Here are 10 point defects in crystals that contain sulfur. Their distance to the site's neighbours, density of states near the Fermi level and change in volume per atom were calculated with rev-vdW-DF2 in VASP.

```
crystal    crystal structure                      defect  mean distance to neighbours (Å)  DOS within 0.4 eV of the Fermi level (states/eV per atom)  change in volume (%)
NbS2                     R3m                    8.33% Sb                           2.6354                                                       0.54                  1.85
VPtS4                  P-3m1  Fe-doped, cell of 24 atoms                           2.2687                                                       0.59                 -3.11
TiMoTe2S2               P3m1  Bi-doped, cell of 24 atoms                           2.6369                                                       0.38                  3.90
MoTeS                   P3m1                      25% Bi                           2.9592                                                       0.29                  4.44
VWSe2S2                 P3m1                       25% P                           2.3227                                                       0.36                  0.30
Pt4Se5S3                P3m1   P-doped, cell of 36 atoms                           2.4127                                                       0.20                 -0.70
HfWSe2S2                P3m1  Sb-doped, cell of 24 atoms                           2.7228                                                       0.21                  1.06
NbMoSe2S2              P-6m2  Cr-doped, cell of 24 atoms                           2.4642                                                       0.52                 -1.00
PtSeS                   P3m1                     8.33% N                           2.2045                                                       0.20                 -1.89
ZrVSe2S2               P-3m1                      25% As                           2.4967                                                       0.46                 -2.51
```

Crystals with a larger distance to the site's neighbours mostly have a larger change in volume per atom too. An exception: ZrVSe2S2 with 25% As has a larger distance to the site's neighbours than VWSe2S2 with 25% P (2.4967 Å, 2.3227 Å), and still its change in volume per atom is smaller (-2.51 %, 0.30 %). The largest distance to the site's neighbours belongs to MoTeS with 25% Bi (2.9592 Å) and the smallest to PtSeS with 8.33% N (2.2045 Å).